Below are mean nearest-neighbour distance and surface energy of 12 films with (001) faces. All values come from rigid-ion Morse calculations in LAMMPS.

| crystal | crystal structure | film | mean nearest-neighbour distance (Å) | surface energy (J/m²) |
|---|---|---|---|---|
| Li2O(001) | Pnma | 11.7 Å | 1.957 | 0.84 |
| MgTiO3(001) | C2/m | 17.8 Å | 1.888 | 1.02 |
| ZnSnO3(001) | C2/m | 11.8 Å | 1.957 | 1.06 |
| SrMgO2(001) | Pnma | 10.8 Å | 2.101 | 1.12 |
| SnO2(001) | Fd-3m | 11.2 Å | 2.032 | 1.31 |
| ZrTiO4(001) | P2/c | 10.2 Å | 1.935 | 1.44 |
| MgTi2O5(001) | Cmcm | 5.0 Å | 1.817 | 1.44 |
| Mg2ZnO3(001) | C2/m | 5.7 Å | 1.992 | 1.56 |
| ZrSiO4(001) | I4_1/a | 8.0 Å | 1.717 | 1.72 |
| LiAlO2(001) | P4_12_12 | 4.7 Å | 1.720 | 2.00 |
| GeO2(001) | rutile | 10.2 Å | 1.808 | 2.58 |
| SiO2(001) | rutile | 4.0 Å | 1.587 | 2.76 |

Of the crystals listed, SiO2(001) has the highest surface energy (2.76 J/m²) and Li2O(001) the lowest surface energy (0.84 J/m²). In most cases, the surface energy decreases as the mean nearest-neighbour distance increases.

One exception is Mg2ZnO3(001) compared with MgTiO3(001): its mean nearest-neighbour distance is larger (1.992 Å against 1.888 Å), but its surface energy is higher (1.56 J/m² against 1.02 J/m²). The mean nearest-neighbour distance of MgTi2O5(001) (1.817 Å) is close to that of GeO2(001) (1.808 Å), yet their surface energy differs clearly, 1.44 J/m² against 2.58 J/m².